The table below lists the maximum atomic spin moment and ionisation energy of 10 sheets that contain chromium, all calculated with PBE in GPAW. The atoms sit where a prior relaxation with PBEsol placed them.

| crystal | max. spin moment of an atom (μB) | ionisation energy (eV) |
|---|---|---|
| CrGeTe3 | 2.8 | 4.84 |
| TiCrBr6 | 2.9 | 4.96 |
| TiCrBr5Cl | 2.9 | 4.96 |
| TiCrBr2Cl4 | 2.8 | 5.07 |
| CrClO | 2.7 | 5.58 |
| CrI3 | 2.8 | 5.64 |
| VCrCl6 | 2.7 | 5.88 |
| CrBr3 | 2.7 | 6.15 |
| CrBr2Cl | 2.7 | 6.21 |
| CrCl3 | 2.7 | 6.53 |

CrCl3 tops the list for ionisation energy with 6.53 eV, while CrGeTe3 comes last with 4.84 eV. As a rule, the maximum atomic spin moment falls as the ionisation energy rises in this table. The tendency has exceptions, among them TiCrBr6 and CrGeTe3. Although the ionisation energy of TiCrBr6 is higher, at 4.96 eV against 4.84 eV, its maximum atomic spin moment is larger: 2.9 μB against 2.8 μB.